### Table of defect formation energy, maximum gap near the Fermi level and maximum shift of a host atom for point defects in crystals that contain oxygen

The defect formation energy, maximum gap near the Fermi level and maximum shift of a host atom given here for 10 point defects in crystals that contain oxygen are calculated values, obtained with PBEsol in VASP.

```
crystal    crystal structure                                                                                      defect  defect formation energy (eV)  max. gap near the Fermi level (eV)  max. shift of a host atom (Å)
GaInO3              P6_3/mmc                                                         Ga-on-In antisite, cell of 30 atoms                          -0.3                                1.39                           0.13
LiAg3O2                 Ibam                                                  Ag vacancy (4-fold site), cell of 23 atoms                           1.1                                1.09                           0.27
Zr3HfO8                 Pmm2                                                           Li interstitial, cell of 25 atoms                           1.7                                3.57                           0.18
K4Br2O                I4/mmm                                                  K vacancy (14-fold site), cell of 34 atoms                           2.0                                1.34                           0.35
ZnBe3O4                I-42m  Zn-on-Be antisite (site 2 of 2), +0.5% biaxial strain in the (001) plane, cell of 32 atoms                           3.0                                3.96                           0.22
CaCdO2                P4/mmm                                         O vacancy (next to 4 Ca and 2 Cd), cell of 31 atoms                           4.6                                0.58                           0.10
LiNO3                   R-3c                                                                Li vacancy, cell of 39 atoms                           5.1                                3.04                           0.12
MgCdSn2O6                 R3                                           Cd-on-Sn antisite (site 2 of 2), cell of 40 atoms                           5.3                                1.36                           0.13
TiO2                  P6_422                                                                 O vacancy, cell of 26 atoms                           6.1                                2.71                           0.34
TaVO5                 P4/nmm                                                                 V vacancy, cell of 27 atoms                          16.2                                1.08                           0.33
```

Within this set, the defect formation energy gives no clear indication of the maximum gap near the Fermi level. With 3.96 eV, the maximum gap near the Fermi level of the Zn-on-Be antisite in ZnBe3O4 is the largest in the table. That of the O vacancy in CaCdO2, 0.58 eV, is the smallest.

The energies listed are for neutral defects, the atoms being exchanged with the pure elements.